### Crystals of three elements: mean nearest-neighbour distance and density of states near the Fermi level

The table lists the mean nearest-neighbour distance and density of states near the Fermi level of 16 crystals of three elements, as calculated with r2SCAN in VASP.

| crystal | structure | mean nearest-neighbour distance (Å) | DOS within 0.2 eV of the Fermi level (states/eV per atom) |
|---|---|---|---|
| Ni4PtGe | P-6m2 | 2.402 | 1.177 |
| GaCuRe2 | P4/mmm | 2.583 | 0.688 |
| AlIn2Sb3 | P-3m1 | 2.946 | 0.559 |
| ThNi2H2 | P6/mmm | 1.899 | 0.500 |
| LaZr3Si4 | Pm | 2.636 | 0.427 |
| In2AgAu | P3m1 | 2.861 | 0.391 |
| TaNb2C3 | Immm | 2.230 | 0.319 |
| CuAuSn2 | Pnnm | 2.687 | 0.312 |
| TiWO4 | I-4m2 | 1.957 | 0.304 |
| InAu4Sn | R3 | 2.824 | 0.300 |
| ZrHfN2 | P4/nmm | 2.241 | 0.295 |
| Al3AsP2 | P-3m1 | 2.532 | 0.250 |
| ZrSi3Ge4 | Cm | 2.448 | 0.180 |
| NaScSn | half-Heusler | 2.920 | 0.163 |
| ScTaC2 | Pmmn | 2.221 | 0.115 |
| CoSbS | Pmn2_1 | 2.347 | 0.073 |

Among the listed crystals, the density of states near the Fermi level is highest for Ni4PtGe, at 1.177 states/eV per atom, and lowest for CoSbS, at 0.073 states/eV per atom. Between mean nearest-neighbour distance and density of states near the Fermi level, no clear connection can be made out for these crystals.